The table below lists surface energy and mean nearest-neighbour distance for 14 films with (0001) faces, calculated with SevenNet-0 in SevenNet 0.13.0.

```
crystal       crystal structure    film  surface energy (J/m²)  mean nearest-neighbour distance (Å)
Cd(0001)                    hcp  15.9 Å                   0.30                                3.037
ZnSnO3(0001)                R-3   4.8 Å                   0.32                                1.953
Au(0001)                    hcp  21.9 Å                   0.69                                2.939
SnO2(0001)               P3_121   6.4 Å                   0.70                                1.999
Ag(0001)               P6_3/mmc   4.8 Å                   0.77                                2.945
Nb3S4(0001)              P6_3/m   5.0 Å                   0.84                                2.401
In2O3(0001)                R-3c   9.7 Å                   0.96                                2.103
Cu(0001)                    hcp  16.5 Å                   1.30                                2.555
CrSi2(0001)              P6_222   6.3 Å                   1.70                                2.438
Co(0001)                    hcp   9.9 Å                   1.78                                2.486
Zr2Ta3(0001)               R-3m  14.6 Å                   1.82                                2.775
TaCo3(0001)                R-3m  16.4 Å                   1.91                                2.496
SiO2(0001)               P3_121  11.0 Å                   2.20                                1.603
NbMo2(0001)           CdI2 type   8.4 Å                   3.18                                2.611
```

In this table the mean nearest-neighbour distance and the surface energy show no clear relation. The highest surface energy in the table is that of NbMo2(0001), at 3.18 J/m², and the lowest is that of Cd(0001), at 0.30 J/m².